# Crystals that contain tungsten: calculated formation energy, density and volume per atom

For 9 crystals that contain tungsten, the formation energy, density and volume per atom were calculated with LDA using VASP, and the values are given below.

| crystal | formation energy (eV/atom) | density (g/cm³) | volume per atom (Å³) |
|---|---|---|---|
| Nb2W3Mo (P3m1) | -0.059 | 14.482 | 15.92 |
| PdWGe (P-62m) | 0.033 | 13.717 | 14.64 |
| TaWSe2S2 (P3m1) | -0.903 | 8.557 | 18.98 |
| W3Si5Ge (Cm) | -0.351 | 10.455 | 13.49 |
| W2MoSi5Ge (Fmm2) | -0.411 | 9.284 | 13.45 |
| CsKWF6 (P4_2/mmc) | -2.732 | 5.292 | 16.38 |
| V4WMoO16 (C2) | -2.470 | 4.521 | 12.35 |
| W2TeSe3 (P3m1) | -0.456 | 9.791 | 20.70 |
| MgWSe4 (P2/c) | -0.427 | 6.461 | 22.45 |

The lowest density was calculated for V4WMoO16 and the highest for Nb2W3Mo, with values of 4.521 g/cm³ and 14.482 g/cm³ respectively. A tendency is seen for the density to rise with the formation energy: a higher formation energy mostly goes with a higher density. One exception is given by PdWGe, whose formation energy (0.033 eV/atom) is higher than that of Nb2W3Mo (-0.059 eV/atom) while its density (13.717 g/cm³) is lower than that of Nb2W3Mo (14.482 g/cm³). For the 3 entries that contain germanium, the mean density comes to 11.152 g/cm³. The other entries give a mean of 8.184 g/cm³.